Here are calculated values for 13 crystals that contain platinum, covering maximum atomic spin moments, obtained with LDA using Quantum ESPRESSO. Before these calculations, all structures had been relaxed with PBE. The mean atomic mass is included for reference and follows from the formula, not from any calculation.

| crystal | structure | mean atomic mass (u) | max. spin moment of an atom (μB) |
|---|---|---|---|
| FeNi9Pt2 | P4/mmm | 81.2 | 2.857 |
| MnNi6Pt | P4/mmm | 75.3 | 3.056 |
| MnCoPd3Pt3 | Pmm2 | 127.3 | 3.769 |
| Fe2Ni8PdPt | P2/m | 73.6 | 2.897 |
| Fe2Pd3Pt3 | Fmm2 | 127.0 | 3.131 |
| CoPdPt | I4mm | 120.1 | 2.053 |
| FePt3B2 | Fmm2 | 110.5 | 2.419 |
| CoPt | P4/mmm | 127.0 | 1.927 |
| MnNiPdPt | Pmmm | 103.8 | 3.508 |
| NiCuPt2 | P-6m2 | 128.1 | 0.824 |
| NiPt3 | Cu3Au type | 161.0 | 0.643 |
| Ni5Pt | P2/m | 81.4 | 0.740 |
| Ni3Pt | P2/m | 92.8 | 0.681 |

Sorting by maximum atomic spin moment tells little about the mean atomic mass here, as the two do not appear to be related. The 3 crystals that contain manganese have a mean maximum atomic spin moment of 3.444 μB, against 1.817 μB for the rest. MnCoPd3Pt3 has the largest maximum atomic spin moment in the table at 3.769 μB, while NiPt3 has the smallest at 0.643 μB.